We calculated distance to the site's neighbours and change in volume per atom for 20 point defects in crystals that contain selenium with MACE-MPA-0, running MACE. The values follow.

| crystal | crystal structure | defect | mean distance to neighbours (Å) | change in volume (%) |
|---|---|---|---|---|
| Cd6Te2Se3S | P3m1 | 16.7% Ga | 2.660 | −1.1 |
| Zn2SeS | Pmn2_1 | 12.5% As | 2.399 | 1.3 |
| Ba3SeS2 | P-6m2 | 16.7% La | 3.051 | −4.2 |
| Hg2TeSe | P3m1 | Zn-doped, cell of 36 atoms | 2.641 | −1.3 |
| SnPbSeS | R3m | 25% N | 2.847 | −0.4 |
| NbAu3Se3S | R3m | Mo-doped, cell of 32 atoms | 2.419 | 0.6 |
| MgZnSe2 | P3m1 | Br-doped, cell of 32 atoms | 2.832 | 0.4 |
| Cu2ZnSnSe4 | I-4 | Ge-doped, cell of 32 atoms | 2.743 | 3.3 |
| Cd5Te3Se2 | R3m | In-doped, cell of 30 atoms | 2.865 | 0.3 |
| Mg3Pb4Se4S3 | R3m | 25% Sn | 2.990 | −1.2 |
| Cd3SeS2 | P-3m1 | 12.5% Bi | 2.932 | 3.4 |
| MgZn5Se3S3 | P3m1 | Al-doped, cell of 36 atoms | 2.393 | −0.2 |
| Sn2Pb2SeS3 | R3m | P-doped, cell of 32 atoms | 2.875 | −0.7 |
| ZnAl2Te2Se2 | C2 | 10% Si | 2.462 | −0.9 |
| Ca4Te3Se | Pm-3m | S-doped, cell of 32 atoms | 3.076 | −0.5 |
| CaSe | rock salt | P-doped, cell of 32 atoms | 2.883 | 1.3 |
| In2Cu2SeS3 | C2 | Ag-doped, cell of 32 atoms | 2.562 | 1.8 |
| Hg2SeS | P3m1 | I-doped, cell of 36 atoms | 3.079 | 2.1 |
| Cd4Te2SeS | R3m | Sb-doped, cell of 32 atoms | 2.791 | 0.0 |
| PdSe2 | Pa-3 | Sb-doped, cell of 24 atoms | 2.634 | 0.7 |

Of all entries, Cd3SeS2 with 12.5% Bi has the largest change in volume per atom (3.4 %) and Ba3SeS2 with 16.7% La the smallest (−4.2 %). The table shows no clear tendency connecting distance to the site's neighbours with change in volume per atom. With distance to the site's neighbours 3.051 Å for Ba3SeS2 with 16.7% La and 3.076 Å for S-doped Ca4Te3Se, the two are close, yet their changes in volume per atom differ clearly: −4.2 % against −0.5 %.